**Crystals that contain niobium: mean nearest-neighbour distance, density and formation energy**

The following table covers 9 crystals that contain niobium. Their mean nearest-neighbour distance, density and formation energy are not measured values but results of r2SCAN calculations that I carried out with the unnamed code.

```
crystal       structure  mean nearest-neighbour distance (Å)  density (g/cm³)  formation energy (eV/atom)
LiNbO3             R-3c                                 1.97            4.622                     -2.7660
YScNb2O8             P2                                 1.95            5.151                     -3.3906
NbSi2              Cmcm                                 2.52            5.495                     -0.4007
KLaNb2O6         P4/mmm                                 2.17            5.821                     -2.9912
Ba2NbBiO6        P4/mmm                                 2.25            7.067                     -2.5539
NbV2As             Ama2                                 2.49            7.784                     -0.4350
Hf2Ti2NbC3N2       Imm2                                 2.21            9.161                     -1.3420
TaNb7N8           P-6m2                                 2.20            9.194                     -1.3062
HfTa2Nb2N5       I4/mmm                                 2.19           12.081                     -1.2485
```

As a tendency, the formation energy and the mean nearest-neighbour distance rise together: the crystals whose formation energy is higher are mostly those whose mean nearest-neighbour distance is larger. The tendency does not hold for HfTa2Nb2N5 and Ba2NbBiO6. The formation energy is -1.2485 eV/atom for HfTa2Nb2N5 and -2.5539 eV/atom for Ba2NbBiO6, so it is higher for HfTa2Nb2N5, whereas the mean nearest-neighbour distance of HfTa2Nb2N5 (2.19 Å) is smaller than that of Ba2NbBiO6 (2.25 Å).

Such calculations cannot establish that all of these crystals can be made. Some of them have only been described on paper.